For 13 films with (001) faces, the minimum direct gap, surface energy, ionisation energy and electron affinity were calculated with HSE06, using the unnamed plane-wave code, and the results are collected in the following table.

| crystal | crystal structure | film | minimum direct gap (eV) | surface energy (J/m²) | ionisation energy (eV) | electron affinity (eV) |
|---|---|---|---|---|---|---|
| Ag2SeO4(001) | Fddd | 6.3 Å | 3.15 | 0.27 | 7.9 | 4.81 |
| Sr3SiO(001) | Pnma | 3.5 Å | 0.44 | 0.68 | 2.7 | 2.21 |
| ZnGeO3(001) | Pnma | 10.0 Å | 3.30 | 1.24 | 8.1 | 4.92 |
| Bi2SO2(001) | Pnnm | 9.5 Å | 1.35 | 0.61 | 5.1 | 3.86 |
| GeN2(001) | Pa-3 | 9.4 Å | 2.92 | 1.83 | 5.5 | 3.14 |
| Li2O(001) | Pnma | 8.7 Å | 3.83 | 0.61 | 4.7 | 0.85 |
| BaMoO4(001) | I4_1/a | 6.3 Å | 5.66 | 0.34 | 7.9 | 2.19 |
| LaBiO4(001) | C2/c | 6.2 Å | 2.52 | 0.97 | 6.5 | 4.13 |
| TaGaO4(001) | P2/c | 7.4 Å | 4.65 | 1.51 | 7.8 | 3.23 |
| GaBiO3(001) | Pcca | 19.8 Å | 3.05 | 1.37 | 5.4 | 2.38 |
| ScVO4(001) | I4_1/a | 10.6 Å | 4.13 | 0.52 | 8.9 | 4.80 |
| Sr5TeSe4(001) | I4/m | 12.6 Å | 3.02 | 0.33 | 5.1 | 2.04 |
| AlSiP3(001) | Pnma | 12.1 Å | 1.29 | 0.74 | 5.6 | 4.50 |

Crystals with a higher ionisation energy are generally found to have a larger electron affinity as well, although the trend is not followed in every case. The trend does not hold for BaMoO4(001) and Bi2SO2(001): although BaMoO4(001) has the higher ionisation energy of the two (7.9 eV against 5.1 eV), its electron affinity of 2.19 eV is smaller than the 3.86 eV of Bi2SO2(001). Of the crystals listed, ScVO4(001) has the highest ionisation energy (8.9 eV), while Sr3SiO(001) has the lowest ionisation energy (2.7 eV).